For 9 point defects in crystals that contain germanium, the outward shift of the neighbours and maximum shift of a host atom given here were obtained from calculations with Tersoff, performed in LAMMPS.

<table>
<tr><th>crystal</th><th>crystal structure</th><th>defect</th><th>mean outward shift of neighbours (Å)</th><th>max. shift of a host atom (Å)</th></tr>
<tr><td>Si11Ge3</td><td>R3m</td><td>Si vacancy (site 9 of 11), cell of 41 atoms</td><td>-0.62</td><td>2.5</td></tr>
<tr><td>Si5Ge2</td><td>R3m</td><td>Si vacancy (site 3 of 10), cell of 41 atoms</td><td>-0.59</td><td>2.5</td></tr>
<tr><td>Si2Ge</td><td>P-3m1</td><td>Si vacancy (next to 1 Ge and 3 Si), cell of 23 atoms</td><td>-0.59</td><td>2.4</td></tr>
<tr><td>Si3Ge</td><td>P3m1</td><td>Ge vacancy (site 3 of 4), cell of 47 atoms</td><td>-0.58</td><td>1.8</td></tr>
<tr><td>Si5Ge</td><td>I-4m2</td><td>Ge vacancy, cell of 29 atoms</td><td>-0.46</td><td>0.6</td></tr>
<tr><td>SiGe</td><td>Pm</td><td>Ge vacancy (site 1 of 8), cell of 31 atoms</td><td>0.12</td><td>0.2</td></tr>
<tr><td>SiGe5</td><td>R3</td><td>Ge vacancy (site 6 of 6), cell of 23 atoms</td><td>0.14</td><td>0.2</td></tr>
<tr><td>Si3Ge2</td><td>Imm2</td><td>Ge vacancy (next to 4 Ge), cell of 29 atoms</td><td>0.10</td><td>0.1</td></tr>
<tr><td>Ge</td><td>diamond</td><td>Ge vacancy, cell of 31 atoms</td><td>0.12</td><td>0.1</td></tr>
</table>

As a rule, though with some deviations, the crystals whose maximum shift of a host atom is larger are those whose outward shift of the neighbours is smaller. The Ge vacancy in SiGe5 and the Ge vacancy in Si3Ge2 do not follow the tendency. The maximum shift of a host atom is 0.2 Å for the Ge vacancy in SiGe5 and 0.1 Å for the Ge vacancy in Si3Ge2, so larger for the Ge vacancy in SiGe5, while the outward shift of the neighbours of the Ge vacancy in SiGe5 (0.14 Å) is larger than that of the Ge vacancy in Si3Ge2 (0.10 Å).